For 11 crystals that contain lead, the minimum direct gaps come from calculations with HSE06@PBE in GPAW 26.7.0. The table collects them. The crystal structures were relaxed beforehand with another method, PBE+D3(BJ). The calculations do not give the mean atomic mass. It is derived from the formula of each crystal.

```
crystal          minimum direct gap (eV)  mean atomic mass (u)
ZnPb2I6 (P3m1)                       2.5                137.91
SrPbAsBr (Pmm2)                      1.6                112.41
Pb2I3Br (P3m1)                       2.8                145.83
CaPb3I8 (P-3m1)                      3.4                139.74
SnPbP2 (R3m)                         1.2                 96.96
HgPb2I6 (P3m1)                       2.2                152.93
MgPbSeS (P3m1)                       0.6                 85.63
SiPbCl6 (P312)                       4.7                 56.00
SiPbCl6 (C2)                         4.8                 56.00
SnPbO2 (P4mm)                        2.4                 89.48
PbO (P4/nmm)                         3.3                111.60
```

SiPbCl6 (C2) has the largest minimum direct gap in the table, 4.8 eV. MgPbSeS has the smallest, 0.6 eV. The data give no clear trend between the minimum direct gap and the mean atomic mass.